Calculated band gaps of crystals that contain nitrogen

The table lists the band gaps of 14 crystals that contain nitrogen, calculated with PBE+D3 in SIESTA. All structures had been relaxed with PBE before these calculations. Unlike the other columns, the mean atomic mass requires no calculation, only the formula.

| crystal | mean atomic mass (u) | band gap (eV) |
|---|---|---|
| Ba6In5N (R-3c) | 118 | 0.00 |
| AlGa2In2N5 (C222) | 47 | 0.78 |
| AlGa2In2N5 (Imm2) | 47 | 0.70 |
| Ge3N4 (P31c) | 39 | 1.90 |
| Ge3N4 (I-43d) | 39 | 1.51 |
| Al2Ga3InN6 (P-4m2) | 38 | 1.49 |
| Al2InN3 (P3m1) | 35 | 1.25 |
| AlCuNCl (P3m1) | 35 | 2.03 |
| Al5GaIn2N8 (P3m1) | 34 | 1.03 |
| MgZnSi2N4 (Pc) | 25 | 3.48 |
| Si5GeN8 (Pm) | 23 | 3.94 |
| Si3N4 (P6_3/m) | 20 | 4.09 |
| Si3N4 (P31c) | 20 | 4.58 |
| AlB5N6 (P3m1) | 14 | 3.28 |

At the two ends of the range in band gap stand Si3N4 (P31c), with 4.58 eV, and Ba6In5N, with 0.00 eV. Crystals with a larger band gap tend to have a lower mean atomic mass. An exception is Ge3N4 (P31c). With a larger band gap than Al5GaIn2N8 (1.90 eV and 1.03 eV), it has the higher mean atomic mass (39 u and 34 u). Crystals that contain silicon, 4 in number, show a mean band gap of 4.02 eV, while the others show 1.40 eV.